# A table of crystals of space group R-3m and their mean nearest-neighbour distance, minimum direct gap and density

Tblite was used to compute the mean nearest-neighbour distance, minimum direct gap and density of 16 crystals of space group R-3m with GFN1-xTB. The table collects the results. No calculation went into the mean atomic mass. The formula determines it.

| crystal | mean nearest-neighbour distance (Å) | minimum direct gap (eV) | mean atomic mass (u) | density (g/cm³) |
|---|---|---|---|---|
| B4PN3 | 1.5146 | 2.4 | 14.53 | 2.21 |
| GeC | 1.7960 | 1.3 | 42.32 | 5.44 |
| Si5CN8 | 1.8181 | 0.6 | 18.89 | 3.71 |
| TiSi5N8 | 1.8351 | 0.4 | 21.45 | 3.99 |
| Si5SnN8 | 1.8479 | 2.2 | 26.51 | 4.75 |
| Si5GeN8 | 1.8522 | 2.2 | 23.22 | 4.19 |
| BP | 1.8541 | 2.5 | 20.89 | 2.87 |
| HfSi5N8 | 1.8587 | 1.5 | 30.78 | 5.43 |
| ZrSi5N8 | 1.8622 | 1.3 | 24.55 | 4.30 |
| Si5PbN8 | 1.8742 | 1.9 | 32.83 | 5.59 |
| BAs | 1.8909 | 2.8 | 42.87 | 5.29 |
| Si3Ge2 | 2.4441 | 0.7 | 45.90 | 3.35 |
| Cu2ICl | 2.6967 | 1.0 | 72.36 | 5.86 |
| Ag2BrCl | 2.8285 | 1.8 | 82.77 | 5.88 |
| CuAg3Br4 | 2.8472 | 1.3 | 88.35 | 6.19 |
| CuAg3I4 | 3.0039 | 1.6 | 111.84 | 6.70 |

The mean atomic mass and the minimum direct gap show no clear link in this table.